We calculate the distance to the site's neighbours, maximum gap near the Fermi level and substitution energy of 11 point defects in crystals that contain indium with r2SCAN+D3(BJ)-ATM in the unnamed code, and the following table reports the results.

| crystal | crystal structure | defect | mean distance to neighbours (Å) | max. gap near the Fermi level (eV) | substitution energy (eV) |
|---|---|---|---|---|---|
| InSe | R3m | Sn-doped, cell of 28 atoms | 2.781 | 0.5 | 1.552 |
| GaInN2 | Cm | Sn-doped, cell of 36 atoms | 2.097 | 0.6 | 1.864 |
| In6AsP5 | C222 | Mg-doped, cell of 24 atoms | 2.531 | 1.1 | 0.283 |
| Al6InSb7 | R3m | Ga-doped, cell of 56 atoms | 2.636 | 1.2 | -0.120 |
| In2S3 | R-3c | Y-doped, cell of 30 atoms | 2.712 | 1.3 | -3.848 |
| Al5In2As4P3 | R3m | Si-doped, cell of 42 atoms | 2.458 | 1.5 | 2.669 |
| Ba2In2O5 | Ima2 | Ga-doped, cell of 36 atoms | 2.130 | 1.5 | -0.157 |
| Al2InAsP2 | P3m1 | Si-doped, cell of 54 atoms | 2.454 | 1.5 | 2.382 |
| Sc4In3N7 | C2/m | Cd-doped, cell of 28 atoms | 2.377 | 1.7 | 1.931 |
| MgInAg2F7 | Imma | Al-doped, cell of 44 atoms | 1.814 | 1.9 | -4.336 |
| In2Si2O7 | Fd-3m | Ge-doped, cell of 44 atoms | 1.879 | 2.6 | 3.113 |

- The maximum gap near the Fermi level spans a range from 0.5 eV for Sn-doped InSe to 2.6 eV for Ge-doped In2Si2O7.
- The maximum gap near the Fermi level and the distance to the site's neighbours largely run against each other: where the maximum gap near the Fermi level is larger, the distance to the site's neighbours is usually smaller.
- One exception concerns Si-doped Al5In2As4P3 and Sn-doped GaInN2: Si-doped Al5In2As4P3 has the larger maximum gap near the Fermi level, 1.5 eV compared with 0.6 eV, but its distance to the site's neighbours, 2.458 Å, is larger than the 2.097 Å of Sn-doped GaInN2.
- The tendency fails again for Y-doped In2S3 and Mg-doped In6AsP5. Y-doped In2S3 has the larger maximum gap near the Fermi level, 1.3 eV against 1.1 eV, while its distance to the site's neighbours of 2.712 Å remains larger than the 2.531 Å we find for Mg-doped In6AsP5.